Crystals that contain bismuth: maximum atomic spin moment and degree of spin polarisation near the Fermi level

Calculated maximum atomic spin moment and degree of spin polarisation near the Fermi level for 17 crystals that contain bismuth. Method PBEsol, program GPAW. Mean atomic mass is not a calculated result. It follows from the formula.

```
crystal             mean atomic mass (u)  max. spin moment of an atom (μB)  degree of spin polarisation (%)
VMnBi2Br2 (Pm)                       114                              3.73                             13.1
TiRuBi2O6 (P4/mmm)                    66                              0.38                             13.7
ScTiAlBiO6 (R3)                       42                              0.17                             18.6
CrMoBiSb3 (Pm)                       120                              2.44                             22.8
RbMnBi (P4/nmm)                      116                              3.89                             35.2
CoRuBi2O6 (P4/mmm)                    67                              1.82                             40.6
BaMn2Bi2 (I4/mmm)                    133                              3.55                             46.0
FeBiSe3 (R3m)                        100                              2.36                             48.5
CaMn2Bi2 (P-3m1)                     114                              3.46                             56.1
Sr2RuBiO6 (P4/mmm)                    58                              1.40                             56.2
Al2RuBiO6 (R3)                        46                              0.74                             92.3
Sc2RuBiO6 (R3)                        50                              0.75                             94.9
MnBiO3 (R3c)                          62                              3.58                             95.7
Fe2BiPO6 (R3m)                        45                              3.44                             99.0
TiAl2BiO6 (R32)                       41                              0.82                             99.7
TiAl2BiO6 (P4/mmm)                    41                              0.89                             99.8
CrNiBi2O6 (R3)                        62                              2.15                            100.0
```

The largest maximum atomic spin moment belongs to RbMnBi (3.89 μB) and the smallest to ScTiAlBiO6 (0.17 μB). Where the mean atomic mass is higher, the maximum atomic spin moment is mostly larger too. TiRuBi2O6 vs Fe2BiPO6: the mean atomic mass of TiRuBi2O6 is higher (66 u vs 45 u), its maximum atomic spin moment smaller (0.38 μB vs 3.44 μB). Contrary to the trend.